Calculations with PW91, carried out in SIESTA 5.4.2, give the elastic constant C11, formation energy and elastic constant C12 of the 10 crystals that contain nitrogen listed below.

\begin{tabular}{lrrrr}
\hline
crystal & structure & C11 (GPa) & formation energy (eV/atom) & C12 (GPa) \\
\hline
NbMoN2 & P-6m2 & 564 & -0.85 & 216.0 \\
ZnGeN2 & R3m & 255 & -0.21 & 114.9 \\
ScInN2 & R-3m & 357 & -1.01 & 101.1 \\
Sc2InN3 & P-3m1 & 371 & -1.40 & 100.9 \\
MgZn2N2 & P-3m1 & 235 & -0.41 & 95.3 \\
InN & zinc blende & 145 & -0.05 & 94.8 \\
MgGeN2 & P3m1 & 220 & -0.50 & 87.0 \\
MgSnN2 & P3m1 & 189 & -0.38 & 82.4 \\
MgHg2N2 & P-3m1 & 137 & 0.30 & 65.7 \\
Sc2InN3 & I4/mmm & 370 & -1.43 & 65.3 \\
\hline
\end{tabular}

Where the formation energy is higher, the elastic constant C11 is mostly lower. Against this trend, NbMoN2 has a higher formation energy than Sc2InN3 (I4/mmm) (−0.85 eV/atom and −1.43 eV/atom), but an elastic constant C11 that is higher, 564 GPa as opposed to 370 GPa.

Further, the elastic constant C11 of ZnGeN2 (255 GPa) is higher than that of MgGeN2 (220 GPa), even though ZnGeN2 has the higher formation energy of the two, with −0.21 eV/atom against −0.50 eV/atom. Averaged over the 3 crystals that contain scandium, the formation energy is −1.28 eV/atom. For the remaining crystals the mean is −0.30 eV/atom.